Here we have 6 point defects in crystals that contain nitrogen. Their maximum atomic spin moment and maximum gap near the Fermi level were computed with PBE+D3, using CP2K. The crystal structures had been relaxed beforehand, using PBEsol.

```json
[
  {"crystal": "InAlN2", "crystal structure": "P3m1", "defect": "N interstitial, cell of 37 atoms", "max. spin moment of an atom (μB)": 0.44, "max. gap near the Fermi level (eV)": 0.6},
  {"crystal": "GaAlN2", "crystal structure": "C222", "defect": "N interstitial, −1.5% biaxial strain in the (110) plane, cell of 33 atoms", "max. spin moment of an atom (μB)": 0.43, "max. gap near the Fermi level (eV)": 1.2},
  {"crystal": "Si7Ge5N16", "crystal structure": "P1", "defect": "Sb-doped, cell of 28 atoms", "max. spin moment of an atom (μB)": 0.47, "max. gap near the Fermi level (eV)": 1.9},
  {"crystal": "Si3N4", "crystal structure": "P6_3/m", "defect": "middle pair of C dopants, cell of 28 atoms", "max. spin moment of an atom (μB)": 0.85, "max. gap near the Fermi level (eV)": 2.3},
  {"crystal": "MgSiN2", "crystal structure": "I-42d", "defect": "Mg vacancy, cell of 31 atoms", "max. spin moment of an atom (μB)": 0.48, "max. gap near the Fermi level (eV)": 2.5},
  {"crystal": "Si2N2O", "crystal structure": "Cmc2_1", "defect": "Si vacancy, cell of 29 atoms", "max. spin moment of an atom (μB)": 0.87, "max. gap near the Fermi level (eV)": 4.0}
]
```

On the whole, the maximum atomic spin moment follows the maximum gap near the Fermi level: a crystal with a larger maximum gap near the Fermi level usually has a larger maximum atomic spin moment. The tendency does not hold for the N interstitial in GaAlN2 and the N interstitial in InAlN2. The maximum gap near the Fermi level is 1.2 eV for the N interstitial in GaAlN2 and 0.6 eV for the N interstitial in InAlN2, while the maximum atomic spin moment is 0.43 μB and 0.44 μB respectively, so the maximum atomic spin moment of the N interstitial in GaAlN2 is smaller. For the maximum atomic spin moment, the extremes are the Si vacancy in Si2N2O (0.87 μB) and the N interstitial in GaAlN2 (0.43 μB).